Listed here are electron affinity, surface energy, minimum direct gap and mean nearest-neighbour distance for 6 films with (11-20) faces. The values were obtained from calculations with PBE in Quantum ESPRESSO.

| crystal | crystal structure | film | electron affinity (eV) | surface energy (J/m²) | minimum direct gap (eV) | mean nearest-neighbour distance (Å) |
|---|---|---|---|---|---|---|
| ScAlO3(11-20) | R3c | 7.6 Å | 2.865 | 1.42 | 3.73 | 1.886 |
| ScZnInO4(11-20) | R3m | 6.9 Å | 3.693 | 0.97 | 1.79 | 1.993 |
| Mg2ZnCdO4(11-20) | P3m1 | 5.0 Å | 3.857 | 0.97 | 1.76 | 1.958 |
| Na3Li3Bi2(11-20) | P-6m2 | 10.4 Å | 3.143 | 0.28 | 0.38 | 2.951 |
| LaAgO2(11-20) | R-3m | 5.8 Å | 1.797 | 0.70 | 2.25 | 2.112 |
| KYF4(11-20) | R-3m | 6.0 Å | 1.974 | 0.32 | 6.24 | 2.244 |

In general, the electron affinity is smaller where the minimum direct gap is larger. Not all crystals follow this pattern. For ScAlO3(11-20), the minimum direct gap is 3.73 eV and thus larger than the 2.25 eV of LaAgO2(11-20), while the electron affinity of ScAlO3(11-20) (2.865 eV) is larger than that of LaAgO2(11-20) (1.797 eV). The largest minimum direct gap in the table is found for KYF4(11-20) (6.24 eV), the smallest for Na3Li3Bi2(11-20) (0.38 eV).